# Gap between filled and empty levels and maximum shift of a host atom for a set of tellurium interstitials

The table below lists the gap between filled and empty levels and maximum shift of a host atom of 7 tellurium interstitials, calculated with PBEsol in Quantum ESPRESSO.

```
crystal,crystal structure,defect,gap between filled and empty levels (eV),max. shift of a host atom (Å)
ZrSiTe,P4/nmm,"Te interstitial, cell of 25 atoms",0.00,2.244
Cd5Te4Se,R3m,"Te interstitial, cell of 31 atoms",0.57,1.373
LiInTe2,P3m1,"Te interstitial, cell of 37 atoms",0.00,2.246
MgZnCd3Te5,Cm,"Te interstitial, cell of 31 atoms",0.97,1.421
GeSnTe2,Pm,"Te interstitial, cell of 25 atoms",0.00,2.043
Cd2TeSe,P-4m2,"Te interstitial, cell of 33 atoms",0.39,1.439
Pb2TeSe,R-3m,"Te interstitial, cell of 29 atoms",0.25,1.525
```

As a general tendency, a larger maximum shift of a host atom goes with a smaller gap between filled and empty levels in this table. Against the tendency, the Te interstitial in MgZnCd3Te5 shows a larger maximum shift of a host atom than the Te interstitial in Cd5Te4Se (1.421 Å vs. 1.373 Å), while its gap between filled and empty levels is larger (0.97 eV vs. 0.57 eV). Splitting the table, the 3 crystals that contain cadmium average 1.411 Å in maximum shift of a host atom, while the remaining ones average 2.014 Å.